### Computed band gaps for crystals that contain bromine

For 10 crystals that contain bromine, the band gaps were obtained from r2SCAN calculations in the unnamed plane-wave code and are collected in the following table. No calculation is involved in the mean atomic mass, which is fixed by the formula of each compound.

| crystal | structure | mean atomic mass (u) | band gap (eV) |
|---|---|---|---|
| BaBr2 | Pnma | 99.05 | 4.81 |
| FeBr3 | ReO3 type | 73.89 | 0.00 |
| MnBr2 | R-3m | 71.58 | 2.59 |
| SnBr4 | P2_1/c | 87.67 | 3.11 |
| K2Br3 | P-3m1 | 63.58 | 0.00 |
| CrBr2 | C2/m | 70.60 | 0.93 |
| PbSbBrO2 | Cmcm | 88.17 | 2.37 |
| NbBr3 | P4/mmm | 83.15 | 0.00 |
| HBr | Cmc2_1 | 40.46 | 5.35 |
| RbBr | Pm-3m | 82.69 | 4.83 |

Although NbBr3 and RbBr have nearly equal values of the mean atomic mass, 83.15 u and 82.69 u, the band gap is 0.00 eV for NbBr3 and 4.83 eV for RbBr. For the crystals in the table, the mean atomic mass gives no clear indication of the band gap.